Minimum optical phonon frequency, Fermi velocity, lattice parameter a and maximum zone-centre phonon frequency without LO shift for a set of crystals of the Cu3Au type

Listed here are minimum optical phonon frequency, Fermi velocity, lattice parameter a and maximum zone-centre phonon frequency without LO shift for 7 crystals of the Cu3Au type. They were obtained from calculations with GPAW at the PBEsol level.

| crystal | min. optical phonon at Γ (cm⁻¹) | mean Fermi velocity (×10⁵ m/s) | a (Å) | max. phonon at Γ, no LO shift (cm⁻¹) |
|---|---|---|---|---|
| LaHg3 | 42.61 | 3.864 | 4.68 | 102.4 |
| Ag3Hg | 87.95 | 12.404 | 4.13 | 152.8 |
| YPt3 | 123.05 | 4.142 | 4.06 | 202.3 |
| InFe3 | 142.27 | 3.064 | 3.76 | 273.1 |
| GaFe3 | 192.67 | 2.614 | 3.62 | 302.1 |
| Mg3Ni | 124.98 | 7.402 | 4.10 | 340.3 |
| AlFe3 | 231.84 | 2.708 | 3.61 | 369.8 |

Crystals with a higher Fermi velocity tend to have a larger lattice parameter a as well, though not in every case. The tendency does not hold for Mg3Ni compared with LaHg3. With a higher Fermi velocity (7.402 ×10⁵ m/s, against 3.864 ×10⁵ m/s for LaHg3), Mg3Ni has a smaller lattice parameter a, 4.10 Å against 4.68 Å.

Along the series AlFe3 2.708 ×10⁵ m/s, GaFe3 2.614 ×10⁵ m/s, InFe3 3.064 ×10⁵ m/s, the Fermi velocity rises at some steps and falls at others. In this table the Fermi velocity is highest for Ag3Hg and lowest for GaFe3, with values of 12.404 ×10⁵ m/s and 2.614 ×10⁵ m/s. A mean Fermi velocity of 2.795 ×10⁵ m/s is found for the 3 crystals that contain iron, and one of 6.953 ×10⁵ m/s for the rest.